For 7 films with (10-10) faces, the table shows the work function and density of states near the Fermi level. These were obtained from PBE calculations in SIESTA. The structures used here come from an earlier relaxation with LDA.

\begin{tabular}{lrrrr}
\hline
crystal & crystal structure & film & work function (eV) & DOS within 0.2 eV of the Fermi level (states/eV per atom) \\
\hline
CuSn(10-10) & NiAs type & 3.5 Å & 4.077 & 0.476 \\
TiMoN2(10-10) & P-3m1 & 9.7 Å & 3.845 & 0.439 \\
NbMnGe(10-10) & P-62m & 5.5 Å & 3.822 & 0.860 \\
NbSiC2(10-10) & P6\_3mc & 8.2 Å & 3.525 & 0.252 \\
TiO(10-10) & P-62m & 7.1 Å & 3.008 & 0.699 \\
Sc2VN3(10-10) & P-3m1 & 10.5 Å & 2.554 & 0.383 \\
RbC8(10-10) & P6/mmm & 8.5 Å & 2.550 & 0.480 \\
\hline
\end{tabular}

Knowing the work function of a crystal here says little about its density of states near the Fermi level. The work function of CuSn(10-10) is 4.077 eV, the largest in the table. The work function of RbC8(10-10) is 2.550 eV, the smallest.